We calculate the net spin moment per atom and band gap on the k-point mesh of 13 crystals of four elements with PBE+U, running VASP, and collect the results in this table. Zero stands for any gap under 0.1 eV.

| crystal | structure | net moment per atom (μB) | gap on the k-point mesh (eV) |
|---|---|---|---|
| V2Ge4Pb3O14 | P321 | 0.17 | 0.84 |
| CsVTlF6 | Imma | 0.11 | 0.18 |
| Na2CoAgO3 | P-1 | 0.00 | 1.44 |
| RbMgMnF6 | Imma | 0.00 | 1.98 |
| CrCdGeO5 | C2/c | 0.25 | 0.60 |
| NaCrCu4F12 | Cmmm | 0.39 | 0.00 |
| Ta2FePb3O9 | Cm | 0.27 | 2.33 |
| MgCr3Ni4O12 | Im-3 | 0.60 | 0.00 |
| Gd3Ru8B2C4 | Fmmm | 1.25 | 0.00 |
| CaVCo3O8 | R-3m | 0.00 | 0.58 |
| Gd2In14Tl2Ru7 | Cmmm | 0.57 | 0.00 |
| LiMnFeO4 | Imma | 0.29 | 1.05 |
| Li4Mn3BiO8 | R-3m | 0.85 | 0.00 |

In most cases, a crystal whose band gap on the k-point mesh is larger has a smaller net spin moment per atom. Ta2FePb3O9 and CaVCo3O8 run against this tendency: Ta2FePb3O9 has the larger band gap on the k-point mesh (2.33 eV against 0.58 eV), yet its net spin moment per atom is larger (0.27 μB against 0.00 μB).